### Calculated c-axis Drude plasma energy, mean nearest-neighbour distance and basal-plane product of resistivity and mean free path for crystals that contain titanium

Calculations with r2SCAN in the unnamed plane-wave code give the c-axis Drude plasma energy, mean nearest-neighbour distance and basal-plane product of resistivity and mean free path shown here. The set holds 11 crystals that contain titanium.

| crystal | c-axis Drude plasma energy (eV) | mean nearest-neighbour distance (Å) | basal-plane product of resistivity and mean free path (×10⁻¹⁶ Ω m²) |
|---|---|---|---|
| ZrTiCN (R3m) | 6.190 | 2.212 | 10.062 |
| TiAl2Ru3 (P4/mmm) | 5.723 | 2.604 | 7.661 |
| TiWN (R3m) | 4.859 | 2.092 | 10.345 |
| TiAlRu2 (P4/mmm) | 4.528 | 2.615 | 10.855 |
| TiAl5 (R32) | 4.265 | 2.752 | 12.530 |
| TiNbC (P3m1) | 4.208 | 2.152 | 8.202 |
| TiNbRu2 (P4/mmm) | 3.887 | 2.670 | 9.720 |
| TiWGe4 (P4/mmm) | 3.725 | 2.721 | 12.915 |
| Ti2AlMo (P4/mmm) | 3.482 | 2.730 | 11.026 |
| YTiGa (P4/nmm) | 2.093 | 2.845 | 17.067 |
| Ti2AlAg (P3m1) | 0.869 | 2.776 | 16.942 |

In most cases, the mean nearest-neighbour distance is larger when the basal-plane product of resistivity and mean free path is larger. This is a tendency, not a law. One exception is TiWN compared with TiAl2Ru3. The basal-plane product of resistivity and mean free path of TiWN is larger (10.345 ×10⁻¹⁶ Ω m² against 7.661 ×10⁻¹⁶ Ω m²). Its mean nearest-neighbour distance, 2.092 Å, is still smaller than the 2.604 Å of TiAl2Ru3. Of all the crystals here, YTiGa has the largest mean nearest-neighbour distance. Its value is 2.845 Å. The smallest mean nearest-neighbour distance is that of TiWN, 2.092 Å.